# Single layers: calculated mean nearest-neighbour distance and density of states near the Fermi level

Calculated values of the mean nearest-neighbour distance and density of states near the Fermi level for 10 single layers are summarized below. The calculations used revPBE as implemented in SIESTA 5.4.2.

```json
[
  {"crystal": "NbSO", "mean nearest-neighbour distance (Å)": 2.24, "DOS within 0.2 eV of the Fermi level (states/eV per atom)": 1.224},
  {"crystal": "CoTe2", "mean nearest-neighbour distance (Å)": 2.60, "DOS within 0.2 eV of the Fermi level (states/eV per atom)": 0.828},
  {"crystal": "VBrO", "mean nearest-neighbour distance (Å)": 2.17, "DOS within 0.2 eV of the Fermi level (states/eV per atom)": 0.831},
  {"crystal": "NbSeO", "mean nearest-neighbour distance (Å)": 2.29, "DOS within 0.2 eV of the Fermi level (states/eV per atom)": 1.216},
  {"crystal": "ZrSnSe4", "mean nearest-neighbour distance (Å)": 2.75, "DOS within 0.2 eV of the Fermi level (states/eV per atom)": 0.227},
  {"crystal": "CoSe2", "mean nearest-neighbour distance (Å)": 2.43, "DOS within 0.2 eV of the Fermi level (states/eV per atom)": 1.089},
  {"crystal": "HfSnTe2Se2", "mean nearest-neighbour distance (Å)": 2.79, "DOS within 0.2 eV of the Fermi level (states/eV per atom)": 0.282},
  {"crystal": "HfWTe2Se2", "mean nearest-neighbour distance (Å)": 2.69, "DOS within 0.2 eV of the Fermi level (states/eV per atom)": 0.618},
  {"crystal": "CoS2", "mean nearest-neighbour distance (Å)": 2.28, "DOS within 0.2 eV of the Fermi level (states/eV per atom)": 1.095},
  {"crystal": "HfPbTe2Se2", "mean nearest-neighbour distance (Å)": 2.80, "DOS within 0.2 eV of the Fermi level (states/eV per atom)": 0.429}
]
```

Crystals with a larger mean nearest-neighbour distance tend to have a lower density of states near the Fermi level, although the trend is not strict. Compared with VBrO, NbSeO has a larger mean nearest-neighbour distance (2.29 Å versus 2.17 Å) but a density of states near the Fermi level that is higher (1.216 states/eV per atom versus 0.831 states/eV per atom), contrary to the general tendency. The same kind of deviation appears for HfPbTe2Se2 relative to ZrSnSe4, since HfPbTe2Se2 combines a larger mean nearest-neighbour distance (2.80 Å, compared with 2.75 Å) with a higher density of states near the Fermi level (0.429 states/eV per atom, compared with 0.227 states/eV per atom).